# Calculated substitution energy and distance to the site's neighbours of bismuth-doped crystals

This table gives calculated substitution energy and distance to the site's neighbours for 8 bismuth-doped crystals. The method is PET-OMAD-S, and the program is UPET 0.3.1.

```
crystal   crystal structure                             defect  substitution energy (eV)  mean distance to neighbours (Å)
TaNbW2C4               P3m1         Bi-doped, cell of 32 atoms                      7.55                             2.40
Ni3Si            Cu3Au type         Bi-doped, cell of 32 atoms                      3.31                             2.58
TaS2                      –  Bi-doped, sheet, cell of 36 atoms                      2.66                             2.83
Ge3Sn3N8               Imm2         Bi-doped, cell of 28 atoms                      1.94                             2.20
Si4GeSn3              P-43m         Bi-doped, cell of 32 atoms                      0.91                             2.72
Sn2TeS                 R-3m         Bi-doped, cell of 28 atoms                      0.36                             2.99
IrTeSe                   R3         Bi-doped, cell of 24 atoms                     -0.20                             2.73
Sc5Pb3             P6_3/mcm         Bi-doped, cell of 32 atoms                     -0.38                             3.18
```

As a rule, though not without exceptions, a higher substitution energy goes with a smaller distance to the site's neighbours in this table. The tendency does not hold for Bi-doped Ni3Si and Bi-doped Ge3Sn3N8. The substitution energy of Bi-doped Ni3Si is higher (3.31 eV against 1.94 eV), but its distance to the site's neighbours is larger (2.58 Å against 2.20 Å). Another exception: Bi-doped TaS2 has a higher substitution energy than Bi-doped Si4GeSn3 (2.66 eV against 0.91 eV), yet its distance to the site's neighbours is larger, 2.83 Å compared with 2.72 Å.